This table contains 10 crystals with the zinc-blende structure that contain sulfur. For each, the density, formation energy and mean nearest-neighbour distance were calculated with PET-OMat-S in UPET 0.3.1.

| crystal | density (g/cm³) | formation energy (eV/atom) | mean nearest-neighbour distance (Å) |
|---|---|---|---|
| AgS | 5.03 | 0.14 | 2.4663 |
| PtS | 9.53 | 0.01 | 2.3421 |
| HgS | 7.16 | -0.12 | 2.5974 |
| CdS | 4.59 | -0.65 | 2.5705 |
| ZnS | 4.00 | -0.82 | 2.3588 |
| ZrS | 4.30 | -0.97 | 2.4908 |
| TiS | 3.28 | -0.97 | 2.3603 |
| BeS | 2.35 | -1.08 | 2.1120 |
| MgS | 2.03 | -1.42 | 2.4665 |
| YS | 3.49 | -1.59 | 2.6528 |

Within this table, knowing the formation energy of a crystal does not indicate its mean nearest-neighbour distance.